The following 10 point defects in crystals that contain nitrogen are shown with maximum shift of a host atom and outward shift of the neighbours. The calculations used PET-OMat-S and were run in UPET.

```
crystal    crystal structure                                                                         defect  max. shift of a host atom (Å)  mean outward shift of neighbours (Å)
ZrN                NiAs type                                                   Zr vacancy, cell of 35 atoms                          0.120                                  0.11
ScIn2N3               Cmc2_1                                     In vacancy (site 1 of 2), cell of 23 atoms                          0.215                                  0.20
Si4GeSnN8                 Pm                              Ge-on-Si antisite (site 3 of 4), cell of 28 atoms                          0.117                                  0.09
Ga3In2N5                 R3m                                      N vacancy (site 2 of 5), cell of 29 atoms                          0.227                                  0.00
Al2GaN3               P6_3mc                            N vacancy (next to 1 Al and 3 Ga), cell of 47 atoms                          0.101                                 -0.02
AlInBN3                   Cm                              Al-on-In antisite (site 2 of 2), cell of 36 atoms                          0.242                                 -0.20
GaN                 wurtzite  Ga-on-N antisite, +0.75% biaxial strain in the (0001) plane, cell of 36 atoms                          0.320                                  0.30
Ge3N4                  I-43d                                                    N vacancy, cell of 27 atoms                          0.133                                 -0.07
Sc2InN3                P-3m1                                                   In vacancy, cell of 47 atoms                          0.109                                  0.09
Y2Sc2AlN5                 Cm                       N vacancy (next to 2 Al, 3 Sc and 1 Y), cell of 29 atoms                          0.144                                  0.09
```

Sorting these crystals by maximum shift of a host atom gives no clear order in outward shift of the neighbours. The maximum shift of a host atom ranges from 0.101 Å for the N vacancy in Al2GaN3 to 0.320 Å for the Ga-on-N antisite in GaN.